### Minimum direct gap and mean nearest-neighbour distance of crystals of space group F-43m

This page lists the minimum direct gap and mean nearest-neighbour distance of 8 crystals of space group F-43m. I calculated all values with PBEsol in CP2K 2026.2.

```
crystal     minimum direct gap (eV)  mean nearest-neighbour distance (Å)
ZrSiO4                          5.0                                 1.69
Mg4SiSnO8                       3.0                                 1.89
CaZrTiPbO6                      2.4                                 2.14
SrCaZrTiO6                      2.4                                 2.13
KBaHfNbO6                       2.3                                 2.19
KBaZrNbO6                       2.2                                 2.20
CsRbAl2Cl6                      2.2                                 2.66
BaNaTiBiO6                      0.4                                 2.16
```

The largest mean nearest-neighbour distance in the table belongs to CsRbAl2Cl6 (2.66 Å), the smallest to ZrSiO4 (1.69 Å). Where the minimum direct gap is larger, the mean nearest-neighbour distance is usually smaller. One case against the trend: for KBaZrNbO6 the minimum direct gap is 2.2 eV and the mean nearest-neighbour distance is 2.20 Å, for BaNaTiBiO6 the minimum direct gap is 0.4 eV and the mean nearest-neighbour distance is 2.16 Å. The larger minimum direct gap here comes with the larger mean nearest-neighbour distance.